For 15 films with (0001) faces, the work function and density of states near the Fermi level listed here were calculated with PBE, using VASP.

```
crystal,crystal structure,film,work function (eV),DOS within 0.2 eV of the Fermi level (states/eV per atom)
Sn(0001),P6_3/mmc,"15.4 Å, H-capped",4.515,0.025
Zn3Cu(0001),P6_3/mmc,6.4 Å,4.444,0.358
Cu2Pd(0001),–,"13 Å, Pd at the surface",5.174,0.412
Pb(0001),hcp,17.9 Å,3.751,0.532
Hf5Sn6Pb4(0001),–,"13 Å, Pb at the surface",3.919,0.723
Cu2Ir(0001),–,"13 Å, Ir at the surface",5.735,0.755
GaMoSi(0001),P3_212,6.6 Å,4.147,0.823
Hf3Sb(0001),P6_3/mmc,5.1 Å,4.010,1.129
TcW(0001),–,"9 Å, W at the surface",5.214,1.154
Cs(0001),hcp,13.2 Å,2.111,1.241
Ru3Re(0001),P6_3/mmc,4.3 Å,4.928,1.245
Rh3W(0001),P6_3/mmc,6.6 Å,5.197,1.427
Rh3Mo(0001),P6_3/mmc,6.6 Å,5.146,1.494
Lu(0001),–,"11 Å, Lu at the surface",3.360,2.333
LaY2(0001),–,"9 Å, Y at the surface",3.235,2.514
```

Within this set, knowing the work function gives no clear indication of the density of states near the Fermi level. The 3 crystals that contain copper have a mean density of states near the Fermi level of 0.508 states/eV per atom, the others one of 1.220 states/eV per atom. Of the crystals listed, LaY2(0001) has the highest density of states near the Fermi level, 2.514 states/eV per atom, and Sn(0001) the lowest, 0.025 states/eV per atom. For Cu2Pd(0001) and Rh3W(0001), the work function is close (5.174 eV and 5.197 eV), whereas the density of states near the Fermi level is not (0.412 states/eV per atom and 1.427 states/eV per atom).